The elastic constant C44, elastic constant C13 and formation energy of crystals that contain lead from calculation

Every value in the table below is a calculated one: UPET 0.3.1 was used with PET-OMAD-S to obtain the elastic constant C44, elastic constant C13 and formation energy of 8 crystals that contain lead.

```json
[
  {"crystal": "Pb4Te2SeS", "structure": "R3m", "C44 (GPa)": 8.2, "C13 (GPa)": 3.26, "formation energy (eV/atom)": -0.27},
  {"crystal": "HgRhPb4", "structure": "I422", "C44 (GPa)": 11.0, "C13 (GPa)": 52.36, "formation energy (eV/atom)": 0.01},
  {"crystal": "Si2Sn3Pb3", "structure": "P3m1", "C44 (GPa)": 12.8, "C13 (GPa)": 26.54, "formation energy (eV/atom)": 0.28},
  {"crystal": "ZnPbSe2", "structure": "R-3m", "C44 (GPa)": 26.0, "C13 (GPa)": 46.89, "formation energy (eV/atom)": -0.45},
  {"crystal": "Li2AlPb", "structure": "P4/mmm", "C44 (GPa)": 31.1, "C13 (GPa)": 29.23, "formation energy (eV/atom)": -0.15},
  {"crystal": "Cd2SnPb2Se5", "structure": "R3m", "C44 (GPa)": 32.4, "C13 (GPa)": 45.46, "formation energy (eV/atom)": -0.48},
  {"crystal": "Sn2PbSe2S", "structure": "P3m1", "C44 (GPa)": 43.7, "C13 (GPa)": 45.29, "formation energy (eV/atom)": -0.48},
  {"crystal": "Zn2PbN2", "structure": "P-3m1", "C44 (GPa)": 53.0, "C13 (GPa)": 86.10, "formation energy (eV/atom)": 0.26}
]
```

Taking the mean formation energy of the 4 crystals that contain selenium gives -0.42 eV/atom, and the same mean for all the others gives 0.10 eV/atom. If you compare the elastic constant C44 with the formation energy crystal by crystal, no clear trend appears.

These results do not show that every crystal listed can be made. Some of them have so far existed only on paper.